Computed mean nearest-neighbour distance and formation energy for crystals that contain aluminium

Using the unnamed code, the mean nearest-neighbour distance and formation energy were calculated at the r2SCAN level for 9 crystals that contain aluminium, and the values are summarised in the following table. Mean atomic masses were computed from the chemical formulae and do not depend on the calculations.

```
crystal           mean nearest-neighbour distance (Å)  mean atomic mass (u)  formation energy (eV/atom)
Al5Co (P2/m)                                    2.595                 32.31                     -0.1025
Al2Ni (P-62m)                                   2.485                 37.55                     -0.4457
Sr4TaAlO8 (C2/m)                                2.106                 49.03                     -3.2521
TaVAl6 (P4/mmm)                                 2.682                 49.22                     -0.3518
Al4Ga3In (Pm)                                   2.809                 53.99                      0.1367
Al4Ni3Pt (Cmmm)                                 2.503                 59.89                     -0.7555
Al2SbAs (R3m)                                   2.529                 62.66                     -0.4090
Zr3AlN (Cmcm)                                   2.395                 62.93                     -1.1052
Al2AgAu (P-1)                                   2.620                 89.70                     -0.2127
```

In general, the mean nearest-neighbour distance tends to be larger where the formation energy is higher. This tendency is not without exceptions. Al5Co has a higher formation energy than TaVAl6 (-0.1025 eV/atom against -0.3518 eV/atom), yet its mean nearest-neighbour distance is smaller (2.595 Å against 2.682 Å). Al4Ga3In shows the largest mean nearest-neighbour distance (2.809 Å) and Sr4TaAlO8 the smallest (2.106 Å).